**On the band gap, ionisation energy and electron affinity of films with (001) faces**

For 12 films with (001) faces, the table gives the band gap, ionisation energy and electron affinity as calculated with LAK in VASP. The crystal structures had been relaxed beforehand with PBEsol.

| crystal | crystal structure | film | band gap (eV) | ionisation energy (eV) | electron affinity (eV) |
|---|---|---|---|---|---|
| LiI(001) | rock salt | 14.8 Å | 5.197 | 6.3 | 1.1 |
| HfO2(001) | P2_1/c | 5.2 Å | 4.780 | 7.6 | 2.8 |
| ZrO2(001) | P4_2/mnm | 6.5 Å | 4.527 | 6.8 | 2.3 |
| SrCO3(001) | Pnma | 16.8 Å | 4.439 | 4.8 | 0.4 |
| CsSbO2(001) | C2/c | 4.7 Å | 2.771 | 4.6 | 1.8 |
| KSbO2(001) | C2/c | 6.9 Å | 2.343 | 4.6 | 2.3 |
| ScAlN2(001) | I4_1/amd | 6.3 Å | 1.855 | 4.0 | 2.1 |
| CdSnO3(001) | C2/m | 7.0 Å | 1.759 | 8.0 | 6.3 |
| GeSnO4(001) | – | 8 Å, O at the surface | 1.598 | 7.7 | 6.1 |
| CdS(001) | rock salt | 8.1 Å | 0.713 | 5.3 | 4.6 |
| GeO2(001) | I4_1/amd | 11.4 Å | 0.532 | 6.9 | 6.4 |
| AgO(001) | I4_1/a | 11.5 Å | 0.433 | 6.1 | 5.6 |

- Of the crystals in the table, LiI(001) has the largest band gap, 5.197 eV, and AgO(001) the smallest band gap, 0.433 eV.
- Crystals with a larger band gap tend to have a smaller electron affinity, though not without exception.
- The tendency does not hold for HfO2(001) and CsSbO2(001). Although HfO2(001) has a larger band gap (4.780 eV, compared with 2.771 eV), its electron affinity is larger: 2.8 eV against 1.8 eV.